Table of change in volume per atom and distance to the site's neighbours, calculated with PBE in SIESTA, covering 13 point defects in crystals that contain tantalum.

| crystal | crystal structure | defect | change in volume (%) | mean distance to neighbours (Å) |
|---|---|---|---|---|
| K2TaNbO6 | P4/mmm | 8.33% Cl | 6.496 | 2.407 |
| TaNb | P4/nmm | 25% Hf | 2.679 | 2.999 |
| Ti3TaSi4 | Pmmm | 16.7% Hf | 2.654 | 2.886 |
| TaNb4N5 | Amm2 | 25% Zr | 2.441 | 2.304 |
| TaMo | Cmmm | 25% Nb | 1.835 | 2.820 |
| LiScTaS4 | P2/m | 6.25% Cl | 1.455 | 2.758 |
| Ta3Al5 | Pmmm | 16.7% Zr, +1.2% biaxial strain in the (010) plane | 1.199 | 2.902 |
| TaSiC2 | P6_3mc | 12.5% Sb | 1.138 | 2.164 |
| Ta2O5 | Cmmm | 5% F | 0.905 | 2.239 |
| TaN | WC type | 25% Hf, −2.4% biaxial strain in the (0001) plane | 0.522 | 2.228 |
| ZrTaCN | R3m | 14.3% Nb, +4.5% biaxial strain in the (0001) plane | 0.029 | 2.320 |
| TaNb2N3 | R32 | C-doped, −1% biaxial strain in the (0001) plane, cell of 24 atoms | -0.057 | 2.215 |
| TaNbO5 | Pm | W-doped, cell of 28 atoms | -0.529 | 1.960 |

Most crystals with a larger change in volume per atom have a larger distance to the site's neighbours too, but the trend is not strict. Against the trend, K2TaNbO6 with 8.33% Cl has a distance to the site's neighbours of 2.407 Å, smaller than the 2.902 Å of Ta3Al5 with 16.7% Zr, even though its change in volume per atom of 6.496 % is larger than the 1.199 % of Ta3Al5 with 16.7% Zr.